# Values of ionisation energy and minimum direct gap for films that contain zinc

Calculations with LDA in CP2K 2026.2 yield the ionisation energy and minimum direct gap of the 8 films that contain zinc in the table. The geometries come from an earlier relaxation with PBE.

| crystal | crystal structure | film | ionisation energy (eV) | minimum direct gap (eV) |
|---|---|---|---|---|
| K4ZnP2(11-20) | R-3m | 11.3 Å | 2.92 | 0.5 |
| Mg2Zn3SnSe3S3(10-10) | P31m | 6.0 Å | 5.05 | 1.5 |
| Zn2Hg2TeSe2S(11-20) | R3m | 6.4 Å | 5.65 | 1.1 |
| MgZnO2(11-20) | R3m | 9.8 Å | 5.83 | 1.8 |
| MgZnSe2(11-20) | R3m | 8.3 Å | 6.06 | 2.1 |
| ZnS(11-20) | R3m | 7.7 Å | 6.22 | 2.4 |
| Zn3CdO4(11-20) | P3m1 | 5.0 Å | 6.32 | 1.3 |
| CaZnF4(001) | I4_1/a | 5.6 Å | 8.59 | 4.9 |

Where the ionisation energy is higher, the minimum direct gap is mostly larger too. An exception is Zn3CdO4(11-20): its ionisation energy is higher than that of MgZnO2(11-20) (6.32 eV against 5.83 eV), yet its minimum direct gap is smaller (1.3 eV against 1.8 eV). No crystal in the table exceeds the minimum direct gap of CaZnF4(001) (4.9 eV), and none falls below that of K4ZnP2(11-20) (0.5 eV).